Listed below are 14 films with (100) faces with their minimum direct gap and ionisation energy, as obtained from PBE calculations in VASP 6.6.1. Relaxed structures from PBEsol served as input for the calculations reported here.

```
crystal          crystal structure                   film  minimum direct gap (eV)  ionisation energy (eV)
AlInO3(100)                   C2/m                 18.9 Å                     2.65                     6.6
Ba5P4(100)                    Pnma                  8.3 Å                     0.57                     2.1
AlGa4As3P2(100)              I-4m2                  5.9 Å                     0.70                     5.2
GaIn2Sb2As(100)               Imm2                  8.8 Å                     0.87                     4.6
Hf3SiO8(100)                  Cmmm                  9.9 Å                     1.83                     6.4
PdSeS(100)                  Pca2_1                  5.8 Å                     0.88                     5.3
AlGa2SbAs2(100)             Pmn2_1                  8.2 Å                     1.04                     4.9
SiO2(100)                   rutile                  8.4 Å                     4.72                     8.7
HfTiO4(100)                      –  8 Å, O at the surface                     3.34                     6.8
Al6SbAs2P3(100)                 C2                 18.0 Å                     0.79                     5.3
MgGeN2(100)                 Pna2_1                  8.2 Å                     1.42                     4.8
LiBeAs(100)                 P4/nmm                 11.2 Å                     1.62                     4.1
Sc2GeTe4(100)                I-4m2                 14.6 Å                     0.60                     4.7
AlIn2SbP2(100)                Imm2                 10.5 Å                     1.00                     4.9
```

For most crystals in the table, a higher ionisation energy is accompanied by a larger minimum direct gap. An exception to this tendency is AlGa4As3P2(100): its ionisation energy is higher than that of LiBeAs(100) (5.2 eV against 4.1 eV), yet its minimum direct gap is smaller (0.70 eV against 1.62 eV). When the table is divided into the 4 crystals that contain oxygen and the rest, mean values of the minimum direct gap of 3.13 eV and 0.95 eV are found.